## Band gaps for crystals that contain cadmium

For 19 crystals that contain cadmium, the band gaps were calculated with LDA in FLEUR. The values are given below. The crystal structures had been relaxed beforehand with PBEsol. Unlike the other columns, the mean atomic mass is fixed by the formula.

| crystal | band gap (eV) | mean atomic mass (u) |
|---|---|---|
| MgCdSeS (R3m) | 1.452 | 61.94 |
| Al2CdS4 (I-4) | 2.697 | 42.09 |
| Cd4AuRh (I422) | 0.000 | 124.92 |
| HfCd2 (cubic Laves) | 0.000 | 134.44 |
| TiCdTeO2 (P4/mmm) | 0.000 | 63.98 |
| MgCdSe2 (P3m1) | 1.163 | 73.66 |
| CdSnSe2 (R3m) | 0.475 | 97.27 |
| BeCdSeS (R3m) | 1.742 | 58.11 |
| Cd2TeSe (P-6m2) | 0.000 | 107.85 |
| Sr3CdO4 (Pm-3m) | 0.528 | 54.91 |
| HgCdTe2 (P4/mmm) | 0.000 | 142.05 |
| YCd2Si2 (P-3m1) | 0.000 | 73.98 |
| CdZnS2 (P3m1) | 1.204 | 60.48 |
| YCdAg2 (Heusler) | 0.000 | 104.26 |
| MgZn2CdO4 (Amm2) | 0.676 | 41.43 |
| CdTiO3 (R-3) | 2.956 | 41.65 |
| CdMoSiO6 (P312) | 1.782 | 36.94 |
| LiCd (Fd-3m) | 0.000 | 59.67 |
| Mg4ZnCdAs4 (Pm) | 0.401 | 57.47 |

As a rule, the band gap falls as the mean atomic mass rises in this table. Against the tendency, the band gap of CdSnSe2 is larger than that of LiCd (0.475 eV against 0.000 eV), although CdSnSe2 has the higher mean atomic mass (97.27 u against 59.67 u).